The table lists the distance to the site's neighbours and change in volume per atom of 13 point defects in crystals that contain gallium, calculated with PBE in VASP 6.6.1.

| crystal | crystal structure | defect | mean distance to neighbours (Å) | change in volume (%) |
|---|---|---|---|---|
| Sr2TaGaO6 | I4/m | Cl-doped, cell of 40 atoms | 2.401 | 3.51 |
| Ga3In5N8 | P-4 | Sn-doped, cell of 32 atoms | 2.110 | 2.49 |
| GaIn2N3 | P3m1 | Sn-doped, cell of 36 atoms | 2.161 | 1.91 |
| GaAlSb2 | P-4m2 | 25% Cd | 2.775 | 1.88 |
| AlGaSbP | I2_12_12_1 | 25% Ge | 2.485 | 1.67 |
| GaAlN2 | Pmc2_1 | Mg-doped, cell of 32 atoms | 2.055 | 1.46 |
| Ga3InN4 | P3m1 | 6.25% O | 2.130 | 1.14 |
| Al2GaN3 | P-3m1 | O-doped, cell of 48 atoms | 2.161 | 1.01 |
| Ga3Sb2P | P3m1 | 5.56% Hg | 2.652 | 0.43 |
| Ti2AlGa | Pmmm | 12.5% Ta, +1% biaxial strain in the (001) plane | 2.846 | 0.37 |
| AlGa3InAs5 | Imm2 | 20% Si | 2.471 | -0.90 |
| ScAlGaN3 | P3m1 | Si-doped, cell of 36 atoms | 1.802 | -1.02 |
| GaInSbAs | P3m1 | Al-doped, cell of 32 atoms | 2.619 | -1.31 |

Among the listed crystals, the distance to the site's neighbours is largest for Ti2AlGa with 12.5% Ta (2.846 Å) and smallest for Si-doped ScAlGaN3 (1.802 Å). In this set of crystals, the distance to the site's neighbours does not follow the change in volume per atom in any clear way. The mean distance to the site's neighbours is 2.070 Å over the 6 entries that contain nitrogen and 2.607 Å over all other entries. Although the change in volume per atom of Sn-doped GaIn2N3 (1.91 %) is close to that of GaAlSb2 with 25% Cd (1.88 %), their distance to the site's neighbours differs markedly: 2.161 Å against 2.775 Å.